# Calculated values of net spin moments per atom for crystals of space group Cmcm that contain oxygen

The table lists the net spin moments per atom of 16 crystals of space group Cmcm that contain oxygen, which we calculate with r2SCAN in VASP 6.6.1. All structures have already been relaxed with PBE+U, and we use them as they are. We take the mean atomic mass from the formula, not from the calculations.

```
crystal     mean atomic mass (u)  net moment per atom (μB)
CsMnTlO3                      73                     0.000
Cs3NiCuO4                     65                     0.000
Sr3CrIr2O9                    56                     0.135
La3TiCoO8                     50                     0.308
Rb3Mn2O4                      48                     0.778
CsK2Ni2O4                     44                     0.112
VMnCd2O6                      43                     0.000
Zr2MnO5                       40                     0.000
NaMnSnO4                      37                     0.571
SrCrGe2O7                     36                     0.182
Sr2CaCr2O7                    36                     0.000
Ca2Mn2CdO7                    35                     0.500
K3CrCuO4                      33                     0.444
Na4CoSbO5                     32                     0.351
CaVSi2O7                      24                     0.091
KLi2FeO3                      22                     0.000
```

We split the table into the 3 crystals that contain caesium and the others. The mean net spin moment per atom is 0.037 μB for the first group and 0.258 μB for the second. In this table, mean atomic mass and net spin moment per atom show no clear relation.

Calculations of this kind do not show whether all of these crystals can be made, and some exist only on paper.